### Films with (110) faces: work function and surface energy

Calculations with PBEsol in Quantum ESPRESSO 7.5 give the work function and surface energy shown here. The set holds 7 films with (110) faces.

| crystal | crystal structure | film | work function (eV) | surface energy (J/m²) |
|---|---|---|---|---|
| Ca(110) | fcc | 5.8 Å | 2.84 | 0.591 |
| Mg2Sn(110) | antifluorite | 11.9 Å | 3.85 | 0.683 |
| Al7Co(110) | P2/m | 4.8 Å | 4.14 | 0.841 |
| Cu(110) | fcc | 5.0 Å | 4.59 | 1.942 |
| NiMoSi(110) | half-Heusler | 3.9 Å | 4.72 | 1.969 |
| AlRu(110) | CsCl type | 10.5 Å | 4.81 | 2.558 |
| Al2CoNi(110) | P4/mmm | 8.0 Å | 4.91 | 2.054 |

Work function and surface energy tend to move together. Where the work function is larger, the surface energy is mostly higher. Al2CoNi(110) goes against this. Its work function is larger than that of AlRu(110), 4.91 eV against 4.81 eV. Yet its surface energy is lower: 2.054 J/m² against 2.558 J/m². Surface energy spans from 0.591 J/m² for Ca(110) to 2.558 J/m² for AlRu(110). So AlRu(110) has the highest surface energy and Ca(110) the lowest surface energy.